Minimum direct gap, electron affinity and surface energy of films that contain tantalum

Table 1 lists the minimum direct gap, electron affinity and surface energy of 9 films that contain tantalum. I calculated all values with PBEsol in VASP 6.6.1.

```
crystal	crystal structure	film	minimum direct gap (eV)	electron affinity (eV)	surface energy (J/m²)
ScTaO4(100)	Cmmm	13.3 Å	1.529	5.857	1.81
LiTaO3(100)	Cmcm	9.9 Å	3.352	4.314	0.20
TaAgO3(11-20)	R-3c	11.0 Å	1.951	3.819	0.91
Ta2O5(010)	Pmmn	6.5 Å	2.901	3.774	0.78
TaNO(110)	P2_1/c	7.0 Å	1.838	3.712	1.80
Li2TaNbO6(11-20)	R-3	5.2 Å	3.346	3.576	0.96
YTaO4(010)	P2_1/c	4.9 Å	4.306	3.342	0.80
BaTa2O6(100)	Pbam	6.1 Å	3.426	2.867	0.88
Ba2LaTaO6(010)	C2/m	6.0 Å	2.333	2.288	1.00
```

Crystals with a higher surface energy tend to have a smaller minimum direct gap, although the trend is not strict. This does not hold for YTaO4(010) and LiTaO3(100). Although YTaO4(010) has the higher surface energy (0.80 J/m² against 0.20 J/m²), its minimum direct gap (4.306 eV) is larger than that of LiTaO3(100) (3.352 eV). I also find the opposite behaviour for BaTa2O6(100) and Ta2O5(010), where the higher surface energy belongs to BaTa2O6(100) (0.88 J/m², compared with 0.78 J/m² for Ta2O5(010)) but the minimum direct gap of BaTa2O6(100), 3.426 eV, is larger than the 2.901 eV obtained for Ta2O5(010). The calculated surface energy is lowest for LiTaO3(100), with 0.20 J/m², and highest for ScTaO4(100), with 1.81 J/m².